Volume per atom and density in crystals of space group R-3m

Below are volume per atom and density for 15 crystals of space group R-3m. The values come from WC calculations run in SIESTA 5.4.2.

| crystal | volume per atom (Å³) | density (g/cm³) |
|---|---|---|
| TiWC2 | 10.2 | 10.43 |
| LaYN2 | 16.3 | 6.51 |
| MgS2 | 20.8 | 2.35 |
| CuAuTe2 | 21.8 | 9.81 |
| SnP3 | 20.5 | 4.29 |
| NaAuBr2 | 24.7 | 6.39 |
| V2AlC | 12.1 | 4.84 |
| Rb4Au7Sn2 | 30.1 | 8.30 |
| ZrTaSi2 | 17.8 | 7.64 |
| Y3GaN4 | 13.2 | 6.18 |
| ScGaN2 | 10.4 | 5.68 |
| InP3 | 19.9 | 4.34 |
| MgGa2P2 | 19.5 | 3.84 |
| NiPdGe4 | 16.9 | 7.47 |
| Pb2SeS | 27.6 | 7.92 |

No clear link between volume per atom and density appears here. Density is the mean atomic mass divided by the volume per atom. With mass in u and volume in Å³, multiplying by 1.6605 gives g/cm³. Averaged over the 3 crystals that contain phosphorus, the density comes to 4.16 g/cm³. Over the others it comes to 6.96 g/cm³.